**Table of estimated Vickers hardness, minimum direct gap, longitudinal speed of sound and effective hole mass: crystals that contain silicon**

The table below gives the estimated Vickers hardness, minimum direct gap, longitudinal speed of sound and effective hole mass of 6 crystals that contain silicon. All values were calculated with r2SCAN in GPAW.

| crystal | structure | estimated Vickers hardness (GPa) | minimum direct gap (eV) | longitudinal speed of sound (km/s) | hole mass (mₑ) |
|---|---|---|---|---|---|
| SiC | wurtzite | 30 | 4.49 | 12.41 | 0.69 |
| SiC | zinc blende | 30 | 5.08 | 12.42 | 0.48 |
| Si11Ge | Pmm2 | 10 | 0.88 | 8.45 | 0.21 |
| SiSn | wurtzite | 6 | 0.46 | 5.17 | 0.13 |
| SiSn | P-6m2 | 6 | 0.40 | 5.14 | 0.12 |
| SiSn | zinc blende | 6 | 1.03 | 5.17 | 0.11 |

The highest longitudinal speed of sound in the table belongs to SiC (zinc blende), at 12.42 km/s. The lowest belongs to SiSn (P-6m2), at 5.14 km/s. Crystals with a higher longitudinal speed of sound mostly have a higher estimated Vickers hardness as well. The mean longitudinal speed of sound is 5.16 km/s for the 3 crystals that contain tin and 11.09 km/s for all others.